The volume per atom and density of 8 crystals that contain cobalt were calculated with PET-OMat-S in UPET and are listed below. The mean atomic mass is not a calculated result. It follows from the formula.

| crystal | structure | mean atomic mass (u) | volume per atom (Å³) | density (g/cm³) |
|---|---|---|---|---|
| CoCu4O5 | P3m1 | 39 | 11.680 | 5.6 |
| MgZnCd2Co2O6 | Cm | 44 | 13.742 | 5.3 |
| Al7Co4Ir | Pmmm | 51 | 14.917 | 5.7 |
| ScCo4Si | P-6m2 | 51 | 12.867 | 6.6 |
| CoRe2Si | F-43m | 115 | 13.503 | 14.1 |
| MgCdCo4O6 | P3m1 | 39 | 13.035 | 5.0 |
| Mn3Co2Ni | P4/mmm | 57 | 11.908 | 7.9 |
| LiCoNiGe | F-43m | 49 | 11.166 | 7.3 |

Al7Co4Ir has the largest volume per atom in the table, 14.917 Å³, and LiCoNiGe the smallest, 11.166 Å³. There is no clear relation between the volume per atom and the density of these crystals. For each crystal, the density in g/cm³ is 1.6605 times the mean atomic mass in u divided by the volume per atom in Å³.